For 15 crystals that contain boron, we calculated mean nearest-neighbour distance and density with LDA as implemented in GPAW, and the results are collected below. The mean atomic mass column is not a result of the calculations but follows from the formula.

| crystal | mean nearest-neighbour distance (Å) | density (g/cm³) | mean atomic mass (u) |
|---|---|---|---|
| Al5BSb6 (P3m1) | 2.540 | 4.57 | 73.0 |
| Al2In4B2Sb3As5 (C2) | 2.345 | 5.53 | 79.7 |
| TaGe2B (P3m1) | 2.274 | 8.61 | 84.3 |
| InBAs2 (P-4m2) | 2.250 | 5.87 | 68.9 |
| W3Mo3B2P2 (Amm2) | 2.239 | 12.37 | 92.3 |
| BSb (P-6m2) | 2.116 | 5.08 | 66.3 |
| MgScB4 (Immm) | 1.985 | 3.31 | 18.8 |
| AlBAsN (P-6m2) | 1.865 | 3.55 | 31.7 |
| Mg3BN3 (P4/mmm) | 1.738 | 2.90 | 18.0 |
| B6AsP2N3 (P31m) | 1.686 | 3.84 | 20.3 |
| B4C (R-3m) | 1.601 | 2.57 | 11.1 |
| LiGeBO4 (I-4) | 1.578 | 3.74 | 22.1 |
| B3AsN2 (R32) | 1.539 | 2.95 | 22.6 |
| MgTiB2O6 (R-3) | 1.502 | 3.58 | 19.0 |
| BN (P6_3/mmc) | 1.436 | 2.40 | 12.4 |

There is a clear tendency in the table for a higher mean atomic mass to come with a larger mean nearest-neighbour distance. The tendency does not hold for B3AsN2 compared with MgScB4. Although the mean atomic mass of B3AsN2 is higher, at 22.6 u against 18.8 u, its mean nearest-neighbour distance of 1.539 Å is smaller than the 1.985 Å of MgScB4. The same thing happens with W3Mo3B2P2 and Al5BSb6. Here W3Mo3B2P2 has the higher mean atomic mass, 92.3 u against 73.0 u, yet its mean nearest-neighbour distance is smaller: 2.239 Å for W3Mo3B2P2 and 2.540 Å for Al5BSb6. Although MgScB4 and MgTiB2O6 share nearly the same mean atomic mass, 18.8 u and 19.0 u, their mean nearest-neighbour distances of 1.985 Å and 1.502 Å are clearly different.